# Table of band gap and surface energy relative to the bulk and H2 for films with (110) faces

For each of 8 films with (110) faces, the band gap and surface energy relative to the bulk and H2 were calculated with r2SCAN in VASP and entered in the table below.

\begin{tabular}{lrrrr}
\hline
crystal & crystal structure & film & band gap (eV) & surface energy against bulk and H2 (J/m²) \\
\hline
GeSn(110) & zinc blende & 10.8 Å, H-capped & 0.768 & 0.443 \\
Ge(110) & Ia-3 & 4.9 Å, H-capped & 1.709 & 0.288 \\
SiGe2Sn(110) & I-42d & 4.2 Å, H-capped & 2.182 & 0.318 \\
Si(110) & Ia-3 & 4.7 Å, H-capped & 2.381 & 0.014 \\
SiC(110) & zinc blende & 9.2 Å, H-capped & 2.414 & -0.040 \\
SiGe(110) & zinc blende & 4.0 Å, H-capped & 2.438 & 0.224 \\
C(110) & diamond & 7.5 Å, H-capped & 2.583 & -0.798 \\
Si3Sn(110) & C2/m & 3.9 Å, H-capped & 3.260 & 0.281 \\
\hline
\end{tabular}

The highest surface energy relative to the bulk and H2 belongs to GeSn(110) (0.443 J/m²) and the lowest to C(110) (-0.798 J/m²). On the whole, the surface energy relative to the bulk and H2 is lower where the band gap is larger. An exception is Si3Sn(110): its band gap is larger than that of SiC(110) (3.260 eV against 2.414 eV), yet its surface energy relative to the bulk and H2 is higher (0.281 J/m² against -0.040 J/m²). Dividing the table by whether the crystals contain germanium gives a mean surface energy relative to the bulk and H2 of 0.318 J/m² for the 4 that do and -0.136 J/m² for those that do not.